Calculations with r2SCAN+rVV10 in the unnamed plane-wave code gave the gap between filled and empty levels and substitution energy shown here for 10 hafnium-doped crystals.

```
crystal     crystal structure                                                              defect  gap between filled and empty levels (eV)  substitution energy (eV)
NbVO5                      Cm                                          Hf-doped, cell of 28 atoms                                     0.987                       0.2
Ge2BiSbTe5                R3m                                          Hf-doped, cell of 36 atoms                                     0.000                      -1.2
ScAlN2                  P-3m1                                          Hf-doped, cell of 48 atoms                                     0.000                       0.1
Sr3V2O8                  R-3m                                          Hf-doped, cell of 26 atoms                                     0.079                       2.3
TiSiC2                    R3m  Hf-doped, −1% biaxial strain in the (0001) plane, cell of 64 atoms                                     1.469                       0.4
Bi3SbTe6                  R3m                                          Hf-doped, cell of 40 atoms                                     0.000                      -1.2
WSe2                 P6_3/mmc                                          Hf-doped, cell of 24 atoms                                     0.000                      -1.0
ZnTe              zinc blende                                          Hf-doped, cell of 32 atoms                                     0.255                       1.9
LiLa2FeO6                 R-3                                          Hf-doped, cell of 40 atoms                                     0.072                       0.8
PbTiO3                   P4mm                                          Hf-doped, cell of 40 atoms                                     0.000                      -2.5
```

Crystals with a higher substitution energy tend to have a larger gap between filled and empty levels. Against the trend, Hf-doped Sr3V2O8, although its substitution energy (2.3 eV) is higher than that of Hf-doped TiSiC2 (0.4 eV), has a gap between filled and empty levels of 0.079 eV, which is smaller than the 1.469 eV of Hf-doped TiSiC2.

The defects are neutral. Their energies refer to atoms exchanged with the pure elements.